## Crystals that contain bismuth: density, formation energy and volume per atom

The table below lists 15 crystals that contain bismuth with their density, formation energy and volume per atom, all calculated with SevenNet-l3i5 in SevenNet 0.13.0.

```
crystal    structure  density (g/cm³)  formation energy (eV/atom)  volume per atom (Å³)
PtBi2           P31m            12.55                     −0.2409                27.040
RhBi       NiAs type            11.94                     −0.1959                21.692
AlPb2BiO6      Fm-3m             9.33                     −1.3864                13.281
Bi3Sb5            Cm             7.53                     −0.0069                34.070
Bi5SbAs6          Cm             7.45                      0.0456                30.022
La4BiSb         Cmcm             7.26                     −0.8383                33.776
AlBiO3      P6_3/mmc             7.18                     −1.9406                13.134
Zn3Bi2         Pn-3m             7.06                      0.1874                28.892
SrCuBiO3        Cmcm             6.99                     −1.3247                16.168
KSn2BiO6        Amm2             6.83                     −1.5104                14.141
Ba2ScBiO6     P4/mmm             6.67                     −2.3690                15.540
LiBiO3            R3             6.63                     −1.1015                13.212
Sr2AlBiO6      Fm-3m             6.43                     −2.2256                13.093
KNb2BiO6        Amm2             6.38                     −2.0640                13.787
Ca2NbBiO6       Pmm2             4.62                     −2.2970                17.193
```

There is a tendency for the formation energy to be higher where the volume per atom is larger. The trend breaks for Ca2NbBiO6 and LiBiO3. Although Ca2NbBiO6 has the larger volume per atom of the two (17.193 Å³ and 13.212 Å³), its formation energy is lower, at −2.2970 eV/atom against −1.1015 eV/atom. The comparison of Ba2ScBiO6 with AlBiO3 likewise goes against the trend. The volume per atom of Ba2ScBiO6 is larger (15.540 Å³ vs. 13.134 Å³), yet the formation energy of Ba2ScBiO6 is lower (−2.3690 eV/atom vs. −1.9406 eV/atom). The extremes of the formation energy are Zn3Bi2 at 0.1874 eV/atom and Ba2ScBiO6 at −2.3690 eV/atom. Compare LiBiO3 and Sr2AlBiO6: almost equal in volume per atom (13.212 Å³ vs. 13.093 Å³), yet the formation energy differs clearly (−1.1015 eV/atom vs. −2.2256 eV/atom). For the 9 crystals that contain oxygen, the mean formation energy comes to −1.8021 eV/atom, compared with −0.1748 eV/atom for all other entries.